The table lists electron affinity, band gap, surface energy and ionisation energy for 6 films with (100) faces that contain oxygen, calculated with PBEsol in GPAW 26.7.0.

```
crystal       crystal structure    film  electron affinity (eV)  band gap (eV)  surface energy (J/m²)  ionisation energy (eV)
Ca4P2O(100)              I4/mmm   8.9 Å                     2.1           0.87                   0.87                   2.943
Bi2Se2O(100)             P4/nmm   4.0 Å                     4.5           1.05                   0.31                   5.523
TiO2(100)                rutile   9.2 Å                     5.3           2.42                   0.83                   7.709
SiO2(100)              P4_32_12  12.6 Å                     3.9           2.64                   1.98                   6.566
NbAlO4(100)                C2/m  11.6 Å                     4.4           3.32                   1.46                   7.723
MgSiO3(100)                C2/m  18.5 Å                     3.3           4.49                   0.24                   7.747
```

Of all entries, MgSiO3(100) has the largest band gap, 4.49 eV, and Ca4P2O(100) the smallest, 0.87 eV. Sorting by ionisation energy roughly sorts by band gap too: the higher the ionisation energy, the larger the band gap, on the whole. Compare TiO2(100) with SiO2(100): the ionisation energy of TiO2(100) is higher at 7.709 eV (against 6.566 eV), but its band gap of 2.42 eV is smaller than the 2.64 eV of SiO2(100).